**Crystals of space group P-3m1 that contain oxygen: calculated density, formation energy and mean nearest-neighbour distance**

For 15 crystals of space group P-3m1 that contain oxygen we calculated the density, formation energy and mean nearest-neighbour distance with SevenNet-l3i5, using SevenNet, and the results are collected in the table below. The mean atomic mass needs no calculation, as it follows from the formula alone.

```
crystal     density (g/cm³)  formation energy (eV/atom)  mean nearest-neighbour distance (Å)  mean atomic mass (u)
HfSiO4                  3.3                     -2.9112                                1.746                 45.10
Ca4Nb2O9                3.7                     -2.7643                                2.103                 32.67
Ca3Nb2SnO9              4.2                     -2.4491                                2.114                 37.92
NaTi2O3                 4.4                     -2.4546                                2.143                 27.79
Ba2SrTi3O9              5.6                     -3.0984                                2.165                 43.32
Na3TaSb2O9              5.7                     -1.8913                                2.142                 42.50
Sr3Nb2SnO9              5.7                     -2.5317                                2.207                 47.42
Ba3Nb2SnO9              5.9                     -2.5542                                2.211                 57.37
Ba3Zr2SnO9              6.3                     -2.9009                                2.284                 57.14
LuScGa2O6               6.4                     -2.7263                                2.002                 45.54
La2O3                   6.5                     -3.4391                                2.443                 65.16
ZnCu2PbO4               6.5                     -0.6924                                1.915                 57.96
Ba2SrSn3O9              6.6                     -2.1789                                2.248                 57.49
Cu2HgSiO4               7.0                     -0.6284                                1.926                 52.47
Hf2TiO6                 8.9                     -3.2203                                2.129                 55.65
```

As a rule, though not in every case, the crystals with a higher mean atomic mass are also those with a higher density. La2O3 and Hf2TiO6 go against this tendency: with a mean atomic mass of 65.16 u, La2O3 exceeds Hf2TiO6 (55.65 u) in this respect, yet its density, 6.5 g/cm³, is lower than that of Hf2TiO6, 8.9 g/cm³. The lower density of La2O3 compared with Hf2TiO6 comes from its larger volume per atom, 16.606 Å³ against 10.413 Å³. Since density is mean atomic mass over volume per atom, this more than makes up for the heavier atoms of La2O3. A further case is HfSiO4 compared with NaTi2O3: the mean atomic mass of HfSiO4 is higher (45.10 u against 27.79 u), and still its density of 3.3 g/cm³ is lower than the 4.4 g/cm³ found for NaTi2O3. Density is the mean atomic mass divided by the volume per atom, and this explains why HfSiO4 is less dense than NaTi2O3 despite its heavier atoms: each atom takes up more room, 22.545 Å³ compared with 10.401 Å³. Of all the crystals listed, Hf2TiO6 has the highest density (8.9 g/cm³) and HfSiO4 the lowest (3.3 g/cm³).